Computed maximum atomic spin moment and maximum gap near the Fermi level, point defects in crystals that contain oxygen

Entries: 11 point defects in crystals that contain oxygen. Columns: maximum atomic spin moment and maximum gap near the Fermi level, as calculated with PBE in Quantum ESPRESSO.

\begin{tabular}{lrrrr}
\hline
crystal & crystal structure & defect & max. spin moment of an atom (μB) & max. gap near the Fermi level (eV) \\
\hline
Cs2SrV4O12 & P4/mmm & V vacancy, cell of 37 atoms & 0.56 & 1.228 \\
Al3GaO6 & R3 & Al vacancy (site 1 of 3), cell of 39 atoms & 0.36 & 4.278 \\
BaSrSb4O12 & P2/m & Sb vacancy (site 2 of 2), cell of 35 atoms & 0.70 & 1.671 \\
Li2TaNbO6 & R3 & Hf-doped, cell of 40 atoms & 0.12 & 3.430 \\
TiSiO4 & P2 & Ti vacancy (site 2 of 3), cell of 35 atoms & 0.29 & 1.698 \\
Sr3P2O8 & R-3m & P vacancy, cell of 51 atoms & 0.31 & 2.393 \\
NaLiNb2O6 & R3 & 12.5\% Ti & 0.09 & 2.998 \\
Si3SnO8 & C2/m & 6.25\% N & 0.62 & 1.685 \\
Sc2GaInO6 & Cm & N-doped, cell of 30 atoms & 0.60 & 1.299 \\
MgZnO2 & R3m & Zn vacancy, cell of 27 atoms & 0.28 & 1.971 \\
SnSiO4 & P2 & In-doped, cell of 36 atoms & 0.14 & 2.456 \\
\hline
\end{tabular}

In most cases a larger maximum atomic spin moment comes with a smaller maximum gap near the Fermi level. Not every pair follows this. For the Al vacancy in Al3GaO6 the maximum atomic spin moment is 0.36 μB, for the Zn vacancy in MgZnO2 it is 0.28 μB, yet the maximum gap near the Fermi level of the Al vacancy in Al3GaO6, at 4.278 eV, is larger than the 1.971 eV of the Zn vacancy in MgZnO2. The maximum atomic spin moment spans 0.09 μB (NaLiNb2O6 with 12.5% Ti) to 0.70 μB (the Sb vacancy in BaSrSb4O12).